We report the effective hole mass, effective electron mass and minimum direct gap of 7 crystals of space group I4/m. Every value results from a calculation with r2SCAN in GPAW 26.7.0.

```
crystal    hole mass (mₑ)  electron mass (mₑ)  minimum direct gap (eV)
YAl4N5                0.5                0.40                     3.26
ZrSnPb2O6             0.9                0.32                     2.86
HfPbO3                1.2                0.41                     2.79
PbZrO3                1.1                0.43                     2.74
PbTiO3                1.1                1.10                     2.60
Sc4InN5               0.5                0.53                     1.84
YIn4N5                0.6                0.13                     1.23
```

The effective electron mass and the minimum direct gap show no clear relation in this table.